Using VASP at the PBE level, the lattice parameter a and density were worked out for 13 crystals of the Cu3Au type, as the table shows. Unlike the other columns, the mean atomic mass required no calculation beyond the formula. Densities calculated with PBE usually fall slightly below measured ones, since the volumes come out slightly too large.

```
crystal   a (Å)  density (g/cm³)  mean atomic mass (u)
W3Bi     4.1671            17.42                   190
OsSb3    4.4758            10.29                   139
TaMo3    4.0668            11.57                   117
Y3Ir     4.5954             7.85                   115
ZrSb3    4.6658             7.46                   114
Rb3Ir    5.3678             4.82                   112
ZnSb3    4.6739             7.00                   108
BiP3     4.2653             6.46                    75
Ni3Cl    3.6766             7.07                    53
TlH3     3.4668             8.26                    52
CaV3     4.1005             4.64                    48
Li3Tm    4.5564             3.33                    47
CaO3     3.5984             3.14                    22
```

At one end of the range was W3Bi, with a density of 17.42 g/cm³. At the other was CaO3, with 3.14 g/cm³. Crystals with a higher mean atomic mass mostly had a higher density as well. The tendency did not hold for Rb3Ir and TlH3. Although Rb3Ir had the higher mean atomic mass, 112 u against 52 u, its density was lower (4.82 g/cm³ against 8.26 g/cm³). The lower density of Rb3Ir came entirely from how much room its atoms took up: 38.67 Å³ per atom, while TlH3 needed only 10.42 Å³. That outweighed the heavier atoms of Rb3Ir, because density is mean atomic mass divided by volume per atom.